This memo covers 7 crystals that contain tellurium. For each, density, Poisson's ratio, transverse speed of sound and Young's modulus were calculated with PBEsol, using VASP 6.6.1.

| crystal | structure | density (g/cm³) | Poisson's ratio | transverse speed of sound (km/s) | Young's modulus (GPa) |
|---|---|---|---|---|---|
| HgTe | NiAs type | 9.88 | 0.3938 | 1.147 | 36.21 |
| MgHg3Te4 | P-43m | 6.87 | 0.3543 | 1.370 | 34.92 |
| Cd4Te3Se | Pm-3m | 7.28 | 0.3215 | 1.817 | 63.48 |
| GaInCu2Te4 | I-4 | 6.05 | 0.3083 | 1.965 | 61.14 |
| Mg5TeSe4 | I-4m2 | 3.41 | 0.3592 | 2.032 | 38.33 |
| Mg3CdTeSeS2 | Pmm2 | 3.59 | 0.3621 | 2.054 | 41.27 |
| Ca3PbTe4 | Pm-3m | 5.43 | 0.2561 | 2.101 | 60.17 |

The trend is negative. Crystals whose density is higher usually show a lower transverse speed of sound. The trend fails for Ca3PbTe4 and Mg5TeSe4. Of the two, Ca3PbTe4 has the higher density, at 5.43 g/cm³ against 3.41 g/cm³. Yet its transverse speed of sound of 2.101 km/s is higher than the 2.032 km/s of Mg5TeSe4. The density ranges from 3.41 g/cm³ for Mg5TeSe4 to 9.88 g/cm³ for HgTe.